Change in volume per atom and maximum atomic spin moment of point defects in crystals that contain nickel

Here are 13 point defects in crystals that contain nickel, and for each one we've got the change in volume per atom and maximum atomic spin moment, computed with PBEsol using VASP.

```
crystal      crystal structure                                        defect  change in volume (%)  max. spin moment of an atom (μB)
Co3Ni4Cu                  P3m1                                        25% Pd                  6.24                               1.8
Mn3Ni3AsP2                 P-6                                      16.7% Bi                  5.24                               2.6
Fe3Co2Ni7                 Pmmm                                      7.14% Au                  3.16                               2.8
MnFeCo3Ni3                P4mm                                      8.33% Ir                  1.35                               2.6
Al4Co2NiIr              P4/mmm                    Zn-doped, cell of 32 atoms                  1.28                               0.5
Fe2Co6NiSi3              P-3m1                                      16.7% Ge                  0.87                               2.7
Fe2CoNi3B6                Amm2                    Cu-doped, cell of 24 atoms                  0.79                               1.1
FeCoNiPt                  Pmmm                                      12.5% Al                  0.75                               2.8
Fe5Ni3                    C222  5% Zn, +2% biaxial strain in the (001) plane                  0.45                               2.6
Al3Ni2Cu                  P4mm                    Mn-doped, cell of 24 atoms                  0.07                               0.8
Fe5Co4Ni                P4/mmm                                        10% Cu                 -0.30                               2.7
BaNiO3                  P6_3mc                    Co-doped, cell of 30 atoms                 -0.37                               0.6
Nd2NiO4                 I4/mmm                                       12.5% N                 -0.41                               2.6
```

Of the crystals listed, 7 contain iron. Their maximum atomic spin moment averages 2.5 μB, against 1.5 μB for the remaining ones. If you try to line up maximum atomic spin moment against change in volume per atom here, no pattern really shows up.